The following table holds calculated values of the density and mean nearest-neighbour distance for 11 crystals of space group I4_1/amd. The calculations were done with PBEsol in Quantum ESPRESSO.

```
crystal,density (g/cm³),mean nearest-neighbour distance (Å)
WMoSi4,8.157,2.585
TiB,4.700,2.089
Li3BN2,1.803,1.690
ZrTiO4,4.612,1.849
Ta2N,16.062,2.142
RbBi2,7.747,3.529
Li3InN2,3.960,1.939
Li3AlN2,2.063,1.882
Li3GaN2,2.907,1.907
HfGeO4,7.528,1.811
TiTaC2,10.051,2.173
```

The density and the mean nearest-neighbour distance broadly rise together: the crystals with a higher density mostly have a larger mean nearest-neighbour distance. Against this tendency, Ta2N has a higher density than RbBi2 (16.062 g/cm³ against 7.747 g/cm³) and still a smaller mean nearest-neighbour distance (2.142 Å against 3.529 Å). The mean nearest-neighbour distance is largest for RbBi2 (3.529 Å) and smallest for Li3BN2 (1.690 Å).